Here we look at 6 crystals of space group I222. Their lattice parameter c, longitudinal speed of sound and bulk modulus were calculated with MACE-MPA-0 in MACE 0.3.16 and are given in the table.

```
crystal         c (Å)  longitudinal speed of sound (km/s)  bulk modulus (GPa)
ZrTi2NbGe4O16  10.811                                7.05              160.12
Cs4VInP4       14.200                                2.85               22.46
LiCuAg6O4       9.768                                3.73               76.49
Cs4MnCoS4      14.021                                2.66               17.97
Na4ZnCdS4      10.921                                3.87               26.88
Hf2Ti4SiGeO16  10.795                                6.92              175.86
```

The longitudinal speed of sound spans from 2.66 km/s for Cs4MnCoS4 to 7.05 km/s for ZrTi2NbGe4O16. Crystals with a higher bulk modulus mostly have a higher longitudinal speed of sound as well. LiCuAg6O4 and Na4ZnCdS4 go against this. Although LiCuAg6O4 has the higher bulk modulus of the two, 76.49 GPa against 26.88 GPa, its longitudinal speed of sound is lower, 3.73 km/s against 3.87 km/s. Among the crystals that contain oxygen, 3 in all, the mean longitudinal speed of sound is 5.90 km/s, while the remaining crystals average 3.13 km/s.